### Table of minimum direct gaps for crystals that contain selenium

Using GPAW with PBE+D3(BJ), I obtained the minimum direct gaps of 13 crystals that contain selenium, listed in the table below. Before these calculations, I relaxed all structures with PBEsol. The mean atomic mass in the table is not a result of the calculations but follows directly from the chemical formula. Some of the crystals considered here exist only on paper, and these calculations do not establish whether they can be made.

| crystal | structure | mean atomic mass (u) | minimum direct gap (eV) |
|---|---|---|---|
| ZnIn2Se4 | I-4 | 87.3 | 1.0 |
| Bi3Se4Br | C2/m | 127.8 | 1.0 |
| MgSe | wurtzite | 51.6 | 2.7 |
| SiSe2 | C2 | 62.0 | 1.6 |
| Lu2CdSe4 | spinel | 111.2 | 0.6 |
| ZnCdSeS | R3m | 72.2 | 0.7 |
| ZnCdSe2 | R3m | 83.9 | 0.7 |
| Cd2SeS | P-4m2 | 84.0 | 0.8 |
| MgZnCd2Se4 | Cm | 78.8 | 1.1 |
| MgZn2CdSe4 | Amm2 | 72.9 | 1.3 |
| Mg2Zn3CdSe6 | P3m1 | 69.2 | 1.1 |
| ZnBeSe2 | R3m | 58.1 | 2.3 |
| Ga2HgSe4 | I-4 | 93.7 | 1.1 |

MgSe has the largest minimum direct gap in the table, at 2.7 eV, while the smallest minimum direct gap, 0.6 eV, belongs to Lu2CdSe4. Looking at the mean atomic masses and minimum direct gaps together, a higher mean atomic mass is mostly accompanied by a smaller minimum direct gap.

This does not hold for Ga2HgSe4 and ZnCdSeS. Although the mean atomic mass of Ga2HgSe4 is higher (93.7 u compared with 72.2 u), its minimum direct gap of 1.1 eV is larger than the 0.7 eV of ZnCdSeS. Another exception concerns Bi3Se4Br and ZnCdSe2. Although the mean atomic mass of Bi3Se4Br is higher (127.8 u compared with 83.9 u), its minimum direct gap (1.0 eV) is larger than that of ZnCdSe2 (0.7 eV). Averaged over the 7 crystals that contain cadmium, the minimum direct gap is 0.9 eV. For the remaining crystals, the mean is 1.6 eV.